# Screening results: volume per atom and density for crystals that contain antimony

The table below lists the volume per atom and density of 11 crystals that contain antimony, all calculated with PBEsol in VASP 6.6.1.

```
crystal             volume per atom (Å³)  density (g/cm³)
Mg6SbAs3 (Cm)                       22.2             3.68
B5SbP2N2 (R3m)                      10.4             4.26
In6Sb2AsP3 (P31m)                   28.8             5.29
ScSbTe2S (Pm)                       28.1             5.36
Al2Ga3Sb3N2 (Imm2)                  20.1             5.42
B2SbN (P-4m2)                       11.8             5.55
LiSbTe2 (Pnnm)                      27.9             5.71
Ni3Sb2PCl (C2)                      16.5             6.98
Ce2GaSb4As (Cmmm)                   23.6             8.01
CrSb2 (I4/mcm)                      19.4             8.43
YScPt2Sb2 (P-4m2)                   22.1             9.61
```

Among these crystals, YScPt2Sb2 has the highest density, at 9.61 g/cm³, while Mg6SbAs3 has the lowest density, at 3.68 g/cm³. In this table, the density and the volume per atom show no clear relation to each other.

Density is the mean atomic mass divided by the volume per atom. With the mass in u and the volume in Å³, multiplying by 1.6605 gives g/cm³. ScSbTe2S and Al2Ga3Sb3N2 have nearly the same density (5.36 g/cm³ and 5.42 g/cm³), but their values of volume per atom differ clearly: 28.1 Å³ against 20.1 Å³.